This table covers 13 films with (010) faces. It shows mean nearest-neighbour distance, density of states near the Fermi level and surface energy. These were computed with PBEsol, using the unnamed plane-wave code.

```
crystal,crystal structure,film,mean nearest-neighbour distance (Å),DOS within 0.2 eV of the Fermi level (states/eV per atom),surface energy (J/m²)
RhIr3(010),C2/m,5.4 Å,2.543,1.856,3.35
CoNiSiGe(010),Pmn2_1,5.3 Å,2.294,1.009,2.33
Ti2SiGe(010),P2_1/m,3.6 Å,2.521,0.996,1.95
Ta3CN2(010),Cm,4.4 Å,2.088,0.826,3.36
TaW(010),P2/m,20.4 Å,2.721,0.801,3.09
CoNiSi2(010),Pmc2_1,5.7 Å,2.208,0.745,3.34
Nb2Cr2CN(010),P2_1/m,6.1 Å,2.002,0.738,3.32
Fe3NiSi2(010),Amm2,3.9 Å,2.322,0.654,1.84
Zr2HfN3(010),C2/m,4.8 Å,2.204,0.627,3.09
Nb4As3P(010),Cm,6.8 Å,2.531,0.529,2.30
GaNiPdAs(010),Pmn2_1,11.3 Å,2.396,0.471,1.47
Ni2AsP(010),C2/m,8.7 Å,2.223,0.470,1.16
Si7C(010),Cm,7.3 Å,2.094,0.213,1.28
```

The highest surface energy in the table belongs to Ta3CN2(010). The lowest belongs to Ni2AsP(010). As a rule, a higher density of states near the Fermi level comes with a higher surface energy. The rule is not strict.

Compare CoNiSiGe(010) with CoNiSi2(010). CoNiSiGe(010) has the higher density of states near the Fermi level: 1.009 states/eV per atom against 0.745 states/eV per atom. Its surface energy is lower, though: 2.33 J/m² against 3.34 J/m². Consider the 3 crystals that contain arsenic. On average their surface energy is 1.64 J/m². The remaining crystals average 2.69 J/m².